## Worked example: lattice parameter b and lattice parameter a of crystals of space group Pm

The lattice parameter b and lattice parameter a of 6 crystals of space group Pm appear in the table that follows. They come from calculations with revPBE+D3(BJ), carried out in SIESTA 5.4.2.

```
crystal       b (Å)  a (Å)
Cd5HgTe3S3    4.400   7.51
AlInSbAs      4.321   7.48
Cd5HgTe2SeS3  4.347   7.45
Al2In2Sb2AsP  4.272   7.39
Cd5HgTeSe2S3  4.294   7.38
Cd5HgSe3S3    4.245   7.33
```

The largest lattice parameter a in the table belongs to Cd5HgTe3S3, at 7.51 Å, and the smallest to Cd5HgSe3S3, at 7.33 Å. As a general tendency, where the lattice parameter a is larger, the lattice parameter b is larger too.

Compare AlInSbAs with Cd5HgTe2SeS3. The lattice parameter a of AlInSbAs is larger (7.48 Å against 7.45 Å), while its lattice parameter b is smaller (4.321 Å against 4.347 Å). Of the crystals listed, 3 contain selenium. Their mean lattice parameter a is 7.39 Å, against 7.46 Å for the others. Calculations of this sort leave open whether all of these crystals can be made. Some of them exist only on paper.